The table lists band gaps for 11 crystals with the half-Heusler structure, calculated with SCAN in VASP 6.6.1. A prior relaxation with r2SCAN supplies the structures used here. The mean atomic mass is not a calculated result. It follows from the formula.

```
crystal  mean atomic mass (u)  band gap (eV)
YPtSn                  134.23           0.00
MgCdGe                  69.78           0.00
ScCuSn                  75.74           0.00
LaPtSn                 150.90           0.00
ScAgSn                  90.51           0.00
ScAuSn                 120.21           0.34
NbRuSb                 105.25           0.55
RbAgSe                  90.77           0.68
TaFeSb                 119.52           1.08
ZrCoBi                 119.71           1.17
RbNaSe                  62.48           2.22
```

Crystals that contain tin (5 in the table) average 0.07 eV in band gap, against 0.95 eV for the others. In this set, band gaps do not follow mean atomic masses in any clear way.